## Volume per atom and density in crystals with the cubic perovskite structure, calculated values

The table lists the volume per atom and density of 11 crystals with the cubic perovskite structure, calculated with CHGNet 0.3.0+D3(BJ) in the chgnet package. No calculation is needed for the mean atomic mass, which the formula fixes.

| crystal | volume per atom (Å³) | mean atomic mass (u) | density (g/cm³) |
|---|---|---|---|
| KNiF3 | 13.066 | 30.96 | 3.9 |
| KCdF3 | 17.428 | 41.70 | 4.0 |
| RbMnF3 | 15.609 | 39.48 | 4.2 |
| CaSiO3 | 9.136 | 23.23 | 4.2 |
| CsPbBr3 | 42.197 | 115.96 | 4.6 |
| RbCdF3 | 17.915 | 50.97 | 4.7 |
| CsCdF3 | 18.541 | 60.46 | 5.4 |
| CsPbF3 | 22.997 | 79.42 | 5.7 |
| BaZrO3 | 15.150 | 55.31 | 6.1 |
| LaAlO3 | 10.827 | 42.78 | 6.6 |
| BaSnO3 | 14.408 | 60.81 | 7.0 |

Of the crystals listed, CsPbBr3 has the largest volume per atom, at 42.197 Å³, and CaSiO3 the smallest, at 9.136 Å³. As a rule, the mean atomic mass is higher where the volume per atom is larger, with some exceptions. Compared with BaSnO3, KCdF3 has the larger volume per atom (17.428 Å³ against 14.408 Å³) and still the lower mean atomic mass (41.70 u against 60.81 u). Crystals that contain caesium, 3 in number, average 27.912 Å³ in volume per atom. The remaining ones average 14.192 Å³. Down one group of the periodic table, the volume per atom rises at every step: KCdF3 17.428 Å³, RbCdF3 17.915 Å³, CsCdF3 18.541 Å³.